**Table of volume per atom and formation energy for crystals that contain cobalt**

Below are 12 crystals that contain cobalt. We calculated their volume per atom and formation energy with r2SCAN, using the unnamed plane-wave code. The mean atomic mass is taken from the formula. It is not a result of the calculations.

```
crystal       structure  volume per atom (Å³)  mean atomic mass (u)  formation energy (eV/atom)
Li3Co4Ni2Ge3       Imm2                 10.73                    49                      −0.181
Fe4CoNi2Pt       P4/mmm                 11.99                    74                      −0.145
Al2CoCu          P4/mmm                 12.16                    44                      −0.411
TiCoCu             Imma                 12.49                    57                      −0.060
CoNi4Si10          Immm                 12.79                    38                      −0.392
Co7PtSiGe7           Cm                 13.13                    72                      −0.152
Ti2Co2MoSi3        Cmcm                 13.15                    49                      −0.671
MnCoPtGe          F-43m                 13.73                    95                      −0.374
Ti2CoNi2Si4        P3m1                 13.73                    43                      −0.612
TaAlCoRu           P4mm                 13.78                    92                      −0.482
Al8Co3Ni          Pm-3m                 14.80                    38                      −0.262
CoAgSn2          Pmn2_1                 19.61                   101                       0.238
```

- CoAgSn2 has the largest volume per atom in the table, with 19.61 Å³. Li3Co4Ni2Ge3 has the smallest volume per atom, with 10.73 Å³.
- The volume per atom does not tell you much about the mean atomic mass here. We see no clear trend.
- Ti2CoNi2Si4 and TaAlCoRu have almost the same volume per atom, 13.73 Å³ and 13.78 Å³. Their mean atomic mass differs clearly: 43 u for Ti2CoNi2Si4, 92 u for TaAlCoRu.